**Crystals of three elements: minimum direct gaps**

For 10 crystals of three elements, the minimum direct gaps were calculated with HLE17 using VASP, and the results are collected in the table below. The geometries used here are not relaxed with the same method as the properties. They come from an earlier relaxation with r2SCAN. The mean atomic mass listed here requires no calculation beyond averaging the atomic masses in the formula.

```
crystal   structure  minimum direct gap (eV)  mean atomic mass (u)
CaCN2      P6_3/mmc                    4.766                 20.03
TiGeO4       Pmc2_1                    2.932                 30.75
ZnGeN2       Pna2_1                    2.502                 41.51
Sr2CaS3       P-3m1                    3.887                 51.92
Ba3Ta2O8       R-3m                    5.693                 69.38
MgAs2O6     P-42_1m                    0.390                 30.02
ZnCdTe2        P3m1                    1.405                108.25
Al4GaN5        R-3m                    4.608                 24.77
MgGeO3         Cmcm                    3.299                 28.99
SnCN2      P6_3/mmc                    2.137                 39.68
```

In terms of minimum direct gap, Ba3Ta2O8 (5.693 eV) and MgAs2O6 (0.390 eV) mark the two ends of the range. There is no evident trend linking the minimum direct gap to the mean atomic mass across these entries.